The table lists the calculated density and volume per atom of 9 crystals of two elements, obtained with PBE in the unnamed code. PBE usually gives volumes slightly larger than measured, and so densities slightly too low.

| crystal | structure | density (g/cm³) | volume per atom (Å³) |
|---|---|---|---|
| KMo2 | P6/mmm | 6.5 | 19.8 |
| Mg5O | P6_3/mmc | 2.1 | 18.3 |
| YPt4 | P-3m1 | 16.7 | 17.3 |
| CoSi | zinc blende | 4.4 | 16.5 |
| ReCl | rock salt | 11.4 | 16.2 |
| MnAs | NiAs type | 6.8 | 15.9 |
| W3Si | I4/mmm | 15.7 | 15.4 |
| HfF | rock salt | 11.0 | 14.9 |
| Si5O12 | P2 | 2.4 | 13.3 |

The largest volume per atom, 19.8 Å³, belongs to KMo2, the smallest, 13.3 Å³, to Si5O12. No consistent connection between density and volume per atom appears in the table. In g/cm³, density equals 1.6605 times the mean atomic mass in u divided by the volume per atom in Å³. For the 3 crystals that contain silicon, the mean volume per atom is 15.1 Å³, against 17.1 Å³ for the others.